### Films that contain nitrogen: work function, density of states near the Fermi level, mean nearest-neighbour distance and surface energy

This update covers 11 films that contain nitrogen, with the work function, density of states near the Fermi level, mean nearest-neighbour distance and surface energy of each calculated with rev-vdW-DF2 in CP2K.

| crystal | crystal structure | film | work function (eV) | DOS within 0.2 eV of the Fermi level (states/eV per atom) | mean nearest-neighbour distance (Å) | surface energy (J/m²) |
|---|---|---|---|---|---|---|
| Zr2N(001) | rutile | 6.6 Å | 3.26 | 1.0 | 2.152 | 2.411 |
| MoN(11-20) | WC type | 10.0 Å | 4.36 | 0.6 | 2.143 | 2.365 |
| Hf2CN(110) | P4/mmm | 4.5 Å | 2.83 | 0.3 | 2.217 | 2.125 |
| ZrHfN2(001) | I4_1/amd | 4.6 Å | 3.06 | 0.5 | 2.198 | 1.875 |
| Zr2HfN3(001) | I4/mmm | 6.9 Å | 2.47 | 0.4 | 2.228 | 1.869 |
| HfTiN2(110) | P4/mmm | 8.8 Å | 2.55 | 0.5 | 2.110 | 1.768 |
| ZrN(001) | rock salt | 6.8 Å | 2.48 | 0.4 | 2.236 | 1.752 |
| ZrTi2N3(010) | Immm | 8.8 Å | 2.91 | 0.5 | 2.094 | 1.658 |
| HfN(11-20) | wurtzite | 6.9 Å | 3.87 | 0.4 | 2.043 | 1.403 |
| InBSbN(11-20) | P3m1 | 5.4 Å | 4.69 | 0.3 | 1.831 | 0.465 |
| Ba2N(11-20) | R-3m | 9.9 Å | 2.10 | 0.4 | 2.588 | 0.416 |

Of the crystals in the table, Ba2N(11-20) has the largest mean nearest-neighbour distance, at 2.588 Å, and InBSbN(11-20) the smallest, at 1.831 Å. On the whole, the work function goes down as the mean nearest-neighbour distance goes up, although some crystals may not fit the trend. Compare ZrHfN2(001) with HfTiN2(110). The mean nearest-neighbour distance is larger for ZrHfN2(001) (2.198 Å against 2.110 Å), but the work function of ZrHfN2(001) is larger (3.06 eV against 2.55 eV).